Crystals that contain scandium: Debye temperature, elastic constant C44 and Poisson's ratio

Calculations with CHGNet 0.3.0 in the chgnet package provide the Debye temperature, elastic constant C44 and Poisson's ratio of the 18 crystals that contain scandium gathered in the table below.

| crystal | structure | elastic Debye temperature (K) | C44 (GPa) | Poisson's ratio |
|---|---|---|---|---|
| CsK2ScV2O8 | P-3m1 | 334.3 | 20.3 | 0.280 |
| LaScFeBiO6 | R3 | 361.6 | 47.4 | 0.301 |
| ScFeBi2O6 | R3 | 314.8 | 38.5 | 0.303 |
| K2NaScF6 | Fm-3m | 324.0 | 13.6 | 0.308 |
| LaScAlBiO6 | R3 | 412.3 | 56.0 | 0.317 |
| Cs3ScV2O8 | P-3m1 | 245.0 | 10.8 | 0.318 |
| La2ScAlO6 | P4/mmm | 507.8 | 61.9 | 0.321 |
| La2ScFeO6 | P4/mmm | 471.9 | 54.0 | 0.323 |
| ScInO3 | R3c | 451.7 | 56.6 | 0.328 |
| ScFe2BiO6 | R3 | 365.5 | 41.2 | 0.332 |
| LaScRuBiO6 | R3 | 278.2 | 34.4 | 0.384 |
| ScIn3N4 | R3m | 273.7 | 18.5 | 0.393 |
| MgSc | CsCl type | 201.0 | 11.1 | 0.395 |
| ScAl2 | cubic Laves | 258.6 | 15.0 | 0.419 |
| ScNiBi | half-Heusler | 155.9 | 10.9 | 0.429 |
| ScRu | CsCl type | 231.2 | 18.5 | 0.439 |
| ScNiSb | half-Heusler | 135.7 | 7.4 | 0.452 |
| ScAg | CsCl type | 116.9 | 12.1 | 0.458 |

A tendency can be seen between the two properties, in that a higher Debye temperature usually comes with a lower Poisson's ratio. A departure from this tendency is seen for La2ScAlO6 and CsK2ScV2O8. Of the two, La2ScAlO6 has the higher Debye temperature, 507.8 K compared with 334.3 K, whereas its Poisson's ratio, 0.321, is higher than the 0.280 of CsK2ScV2O8. The tendency is broken as well by ScInO3 and ScFeBi2O6. Of the two, ScInO3 has the higher Debye temperature (451.7 K against 314.8 K), whereas its Poisson's ratio is higher: 0.328 for ScInO3 and 0.303 for ScFeBi2O6. The highest Poisson's ratio in the table belongs to ScAg and the lowest to CsK2ScV2O8, the two values being 0.458 and 0.280.